**Computed surface energy and mean nearest-neighbour distance for films with (001) faces**

Listed below are the surface energy and mean nearest-neighbour distance of 15 films with (001) faces, as calculated in UPET with PET-OMat-S.

| crystal | crystal structure | film | surface energy (J/m²) | mean nearest-neighbour distance (Å) |
|---|---|---|---|---|
| ScSe(001) | rock salt | 10.8 Å | 0.2 | 2.71 |
| In2Ni3Sb2(001) | C2/m | 5.0 Å | 0.5 | 2.56 |
| Ni2Pt(001) | P2/m | 18.8 Å | 1.5 | 2.54 |
| V(001) | bcc | 7.4 Å | 2.4 | 2.52 |
| PdGe(001) | Pnma | 6.3 Å | 0.9 | 2.51 |
| Fe(001) | bcc | 8.4 Å | 2.7 | 2.45 |
| NiRuSiGe(001) | P2_1 | 14.1 Å | 1.5 | 2.38 |
| SiP2(001) | Pa-3 | 8.5 Å | 0.5 | 2.22 |
| Ta2NbC3(001) | Immm | 9.5 Å | 2.9 | 2.18 |
| ZnO(001) | rock salt | 12.8 Å | 0.6 | 2.16 |
| MgO(001) | rock salt | 8.4 Å | 0.9 | 2.12 |
| Ti2NbN3(001) | I4/mmm | 12.9 Å | 1.2 | 2.10 |
| ZrTiO4(001) | P2_1 | 15.3 Å | 2.1 | 1.94 |
| NiB(001) | Cmcm | 10.4 Å | 2.4 | 1.94 |
| BiVO4(001) | I4_1/a | 11.6 Å | 0.3 | 1.85 |

The surface energy does not appear to follow the mean nearest-neighbour distance in any consistent way across this set of crystals. In mean nearest-neighbour distance, Ta2NbC3(001) and ZnO(001) are almost equal, at 2.18 Å and 2.16 Å. In surface energy, by contrast, they differ distinctly, at 2.9 J/m² and 0.6 J/m². The highest surface energy in the table belongs to Ta2NbC3(001), at 2.9 J/m², while the lowest is that of ScSe(001), at 0.2 J/m².